Computed density of states near the Fermi level, mean nearest-neighbour distance and density: crystals that contain tungsten

We calculated the density of states near the Fermi level, mean nearest-neighbour distance and density for 13 crystals that contain tungsten and collected the results in the table below. The method was r2SCAN, and the program was the unnamed code. Note for beginners: the mean atomic mass was obtained from the chemical formula alone, not from the calculations.

```
crystal,structure,mean atomic mass (u),DOS within 0.2 eV of the Fermi level (states/eV per atom),mean nearest-neighbour distance (Å),density (g/cm³)
HfW2,cubic Laves,182.1,0.40,2.836,16.62
WMo,P4/nmm,139.9,0.48,2.734,14.73
WMo,CsCl type,139.9,0.47,2.736,14.74
HfWMoN3,Imm2,83.4,0.50,2.001,12.40
WMoSi2Ge2,Amm2,80.2,0.09,2.621,9.37
WSi2,I4/mmm,80.0,0.07,2.589,9.90
WMoN2,P-6m2,77.0,0.52,2.169,12.58
Ti3WSi2Ge2,Pmmm,66.1,0.49,2.577,7.26
LaWO4,Cmmm,64.5,0.39,2.025,7.41
Al4CuW,I4/mmm,59.2,0.14,2.586,5.59
WSiC2,R3m,59.0,0.38,1.930,8.43
Ti3WSi4,Pmm2,55.0,0.44,2.615,6.20
AlWO4,Cmmm,45.8,0.16,1.896,7.68
```

Next we compared the mean atomic mass with the mean nearest-neighbour distance. Crystals with a higher mean atomic mass mostly had a larger mean nearest-neighbour distance as well, though not in every case. The trend breaks for HfWMoN3 and Ti3WSi4. Although the mean atomic mass of HfWMoN3 is higher (83.4 u, compared with 55.0 u for Ti3WSi4), the mean nearest-neighbour distance of HfWMoN3 is smaller (2.001 Å, compared with 2.615 Å). With a mean atomic mass of 59.2 u, Al4CuW was almost level with WSiC2 at 59.0 u. The mean nearest-neighbour distance, however, was 2.586 Å for Al4CuW and 1.930 Å for WSiC2.